Below are 9 crystals that contain tin. For each one the table gives the density and mean nearest-neighbour distance, as calculated with PBE in CP2K. Keep in mind that a calculation like this cannot show whether each crystal can be made. Some are known only on paper.

| crystal | structure | density (g/cm³) | mean nearest-neighbour distance (Å) |
|---|---|---|---|
| Ge2SnTeSe2 | P3m1 | 5.6 | 2.813 |
| Si3Ge2Sn | Imm2 | 4.0 | 2.461 |
| SiGe2Sn3 | P3m1 | 4.9 | 2.623 |
| SnPb4Te5 | I4/mmm | 7.5 | 3.257 |
| Ge4SnTe5 | Cm | 5.8 | 2.859 |
| CdSnAs2 | I-42d | 5.3 | 2.681 |
| TaInSn2O6 | P4/mmm | 7.4 | 2.165 |
| HfSnC2 | P-4m2 | 8.1 | 2.190 |
| Hf2CoCuSn2 | P3m1 | 10.5 | 2.655 |

Of all entries, SnPb4Te5 has the largest mean nearest-neighbour distance at 3.257 Å, and TaInSn2O6 has the smallest mean nearest-neighbour distance at 2.165 Å. In this table, mean nearest-neighbour distance and density show no clear relation to each other. The mean nearest-neighbour distance of CdSnAs2 is 2.681 Å, almost the same as the 2.655 Å of Hf2CoCuSn2. Their density values are clearly apart, though, at 5.3 g/cm³ and 10.5 g/cm³.